The data set covers 10 crystals that contain silicon. For each crystal it gives effective electron mass and density, calculated with PBE using VASP.

| crystal | structure | electron mass (mₑ) | density (g/cm³) |
|---|---|---|---|
| CaSc2Si2O8 | P-3c1 | 0.564 | 2.692 |
| CsRbSiF6 | F-43m | 0.538 | 3.436 |
| MgSi2SnO7 | C2 | 0.449 | 4.043 |
| WSiO5 | Pm | 2.712 | 4.935 |
| Zn2SiGeN4 | Pc | 0.246 | 5.358 |
| Hf2Si4GeSnO16 | P-4m2 | 0.458 | 5.914 |
| SiSn3C4 | P-43m | 2.334 | 6.095 |
| Hf2SiGeO8 | Cmm2 | 0.531 | 7.546 |
| Hf2SiPbO8 | P2 | 0.660 | 8.602 |
| HfNiSi | half-Heusler | 0.627 | 9.107 |

- The density ranges from 2.692 g/cm³ for CaSc2Si2O8 to 9.107 g/cm³ for HfNiSi.
- The density does not follow the effective electron mass in any clear way here.
- Compare CsRbSiF6 with Hf2SiGeO8. Their effective electron masses nearly match, at 0.538 mₑ and 0.531 mₑ. Their densities do not, at 3.436 g/cm³ and 7.546 g/cm³.
- The 4 crystals that contain hafnium have a mean density of 7.792 g/cm³. The others have a mean of 4.426 g/cm³.